### Longitudinal speeds of sound of crystals of space group R-3c

This table covers 10 crystals of space group R-3c. Listed are longitudinal speeds of sound, calculated at the PET-OMAD-S level with UPET. The mean atomic mass column is derived from the formula and was not calculated.

```
crystal   mean atomic mass (u)  longitudinal speed of sound (km/s)
ScBO3                    20.75                                 8.8
MgCO3                    16.86                                 8.3
GaBO3                    25.71                                 8.2
InBO3                    34.73                                 6.9
TaAgO3                   67.36                                 5.6
Ga2S3                    47.13                                 5.4
LuBO3                    46.76                                 4.8
LuBS3                    56.39                                 4.5
Y2Se3                    82.95                                 4.3
Pd2PtBi3                172.48                                 3.3
```

The highest longitudinal speed of sound in the table belongs to ScBO3 at 8.8 km/s, the lowest to Pd2PtBi3 at 3.3 km/s. In most pairs of crystals, the one with the higher longitudinal speed of sound has the lower mean atomic mass. An exception: TaAgO3 has a longitudinal speed of sound of 5.6 km/s against 4.8 km/s for LuBO3, so the higher value, but a mean atomic mass of 67.36 u against 46.76 u, which is higher. The 6 crystals that contain oxygen have a mean longitudinal speed of sound of 7.1 km/s. The others average 4.4 km/s.